Calculations with PBEsol in VASP gave the density and volume per atom listed here for 10 crystals of space group I4/mmm. The mean atomic mass came from the formula, not from the calculations.

```json
[
  {"crystal": "Hg", "density (g/cm³)": 13.80, "mean atomic mass (u)": 200.59, "volume per atom (Å³)": 24.13},
  {"crystal": "CuSn3", "density (g/cm³)": 7.70, "mean atomic mass (u)": 104.92, "volume per atom (Å³)": 22.63},
  {"crystal": "BaPd2As2", "density (g/cm³)": 7.99, "mean atomic mass (u)": 100.00, "volume per atom (Å³)": 20.78},
  {"crystal": "Li", "density (g/cm³)": 0.58, "mean atomic mass (u)": 6.94, "volume per atom (Å³)": 19.76},
  {"crystal": "SrPd2As2", "density (g/cm³)": 7.70, "mean atomic mass (u)": 90.06, "volume per atom (Å³)": 19.43},
  {"crystal": "S", "density (g/cm³)": 2.81, "mean atomic mass (u)": 32.06, "volume per atom (Å³)": 18.96},
  {"crystal": "CaPd2As2", "density (g/cm³)": 7.20, "mean atomic mass (u)": 80.55, "volume per atom (Å³)": 18.58},
  {"crystal": "P", "density (g/cm³)": 3.00, "mean atomic mass (u)": 30.97, "volume per atom (Å³)": 17.12},
  {"crystal": "Ir", "density (g/cm³)": 22.64, "mean atomic mass (u)": 192.22, "volume per atom (Å³)": 14.10},
  {"crystal": "VSi2", "density (g/cm³)": 4.74, "mean atomic mass (u)": 35.70, "volume per atom (Å³)": 12.51}
]
```

- Ir had the highest density, 22.64 g/cm³, and Li the lowest, 0.58 g/cm³.
- Where the density was higher, the mean atomic mass was usually higher too.
- BaPd2As2 and CuSn3 went against this. BaPd2As2 had the higher density, 7.99 g/cm³ against 7.70 g/cm³, but its mean atomic mass, 100.00 u, was lower than the 104.92 u of CuSn3.
- The atoms of CuSn3 were heavier, yet it was less dense than BaPd2As2. The reason was the volume per atom, 22.63 Å³ for CuSn3 and 20.78 Å³ for BaPd2As2.
- The density increased steadily along CaPd2As2 7.20 g/cm³, SrPd2As2 7.70 g/cm³, BaPd2As2 7.99 g/cm³, where only one element changed down its group.